## Crystals of space group P2/m that contain sulfur: density of states near the Fermi level, lattice parameter a and formation energy

VASP calculations with r2SCAN+D3(BJ) supplied the density of states near the Fermi level, lattice parameter a and formation energy of the 9 crystals of space group P2/m that contain sulfur tabulated below. Unlike the other columns, the mean atomic mass requires no calculation beyond the formula.

```
crystal    DOS within 0.2 eV of the Fermi level (states/eV per atom)   a (Å)  mean atomic mass (u)  formation energy (eV/atom)
TaSnS4                                                         0.399  5.7773                 71.32                      -0.865
TaPtS4                                                         0.530  5.6627                 84.05                      -0.755
NbPtS4                                                         0.571  5.6140                 69.37                      -0.735
ZrTaS4                                                         0.350  5.8734                 66.74                      -1.525
HfTaTe2S2                                                      0.443  6.2770                113.13                      -1.104
VPtTe2S2                                                       0.388  6.0455                 94.22                      -0.561
TiPtTe2S2                                                      0.246  6.1769                 93.71                      -0.758
TaPtTe2S2                                                      0.599  6.3653                115.89                      -0.532
HfSnSe2S2                                                      0.088  6.0992                 86.54                      -1.075
```

TaPtTe2S2 shows the largest lattice parameter a in the table (6.3653 Å), while NbPtS4 shows the smallest (5.6140 Å). In most cases, a crystal whose mean atomic mass is higher also has a larger lattice parameter a. Against the trend, TaPtS4 combines a higher mean atomic mass than ZrTaS4 (84.05 u versus 66.74 u) with a smaller lattice parameter a (5.6627 Å versus 5.8734 Å). Averaged over the 4 crystals that contain tellurium, the lattice parameter a is 6.2162 Å, against 5.8053 Å for the rest.